Calculations with LDA in CP2K 2026.2 give the volume per atom, minimum direct gap and density of the 12 crystals that contain silicon shown in the table. Note on the columns: the mean atomic mass is obtained from the formula, not from the calculations.

```
crystal   structure  volume per atom (Å³)  mean atomic mass (u)  minimum direct gap (eV)  density (g/cm³)
CaTiSiO5       C2/c                 11.11                 24.50                     3.16             3.66
ZrSiC2          R3m                 12.82                 35.83                     0.93             4.64
Si2Sn          Imm2                 23.56                 58.29                     0.68             4.11
SiGeO4        F-43m                 18.25                 27.45                     4.79             2.50
Si3Sn            Pm                 22.52                 50.74                     0.24             3.74
TiSiO4      P-42_1m                  8.84                 23.32                     1.46             4.38
Ge2SiN4      spinel                  9.13                 32.77                     1.77             5.96
GeSiC2         P3m1                 10.75                 31.18                     3.58             4.82
SiGe3            Cm                 21.20                 61.49                     0.64             4.82
SiSn           P3m1                 25.74                 73.40                     0.53             4.74
SiSn           C2/m                 25.63                 73.40                     0.56             4.75
Si13Ge           Cm                 19.71                 31.27                     0.71             2.63
```

Of all entries, SiSn (P3m1) has the largest volume per atom (25.74 Å³) and TiSiO4 the smallest (8.84 Å³). The volume per atom and the mean atomic mass tend to rise together: where the volume per atom is larger, the mean atomic mass is usually higher too. Compare SiGeO4 and Ge2SiN4: the volume per atom is 18.25 Å³ for SiGeO4 and 9.13 Å³ for Ge2SiN4, so SiGeO4 has the larger volume per atom. Its mean atomic mass, however, is lower: 27.45 u against 32.77 u. Likewise, Si13Ge has a larger volume per atom than ZrSiC2, 19.71 Å³ against 12.82 Å³, while the mean atomic mass of Si13Ge is lower than that of ZrSiC2, 31.27 u against 35.83 u. For the 4 entries that contain tin, the volume per atom averages 24.36 Å³. For all other entries it averages 13.98 Å³.